Minimum direct gap and mean nearest-neighbour distance of films with (11-20) faces

Below are the calculated minimum direct gap and mean nearest-neighbour distance of 9 films with (11-20) faces. The calculations used PBEsol+D3 as implemented in SIESTA.

```
crystal,crystal structure,film,minimum direct gap (eV),mean nearest-neighbour distance (Å)
MgGeN2(11-20),P3m1,11.2 Å,0.606,1.87
LaAuO2(11-20),R-3m,3.9 Å,3.155,2.05
InN(11-20),wurtzite,9.0 Å,0.564,2.13
CdO(11-20),wurtzite,5.4 Å,0.948,2.14
MgZnSe2(11-20),R3m,6.1 Å,2.463,2.45
CdS(11-20),wurtzite,6.2 Å,2.253,2.47
Zn3Te2Se(11-20),P3m1,6.4 Å,1.982,2.52
GaInSb2(11-20),P3m1,4.5 Å,1.320,2.67
CdTe(11-20),wurtzite,6.9 Å,2.094,2.77
```

Within this set, there is no evident tendency linking mean nearest-neighbour distance with minimum direct gap. The largest minimum direct gap in the table belongs to LaAuO2(11-20) (3.155 eV), the smallest to InN(11-20) (0.564 eV).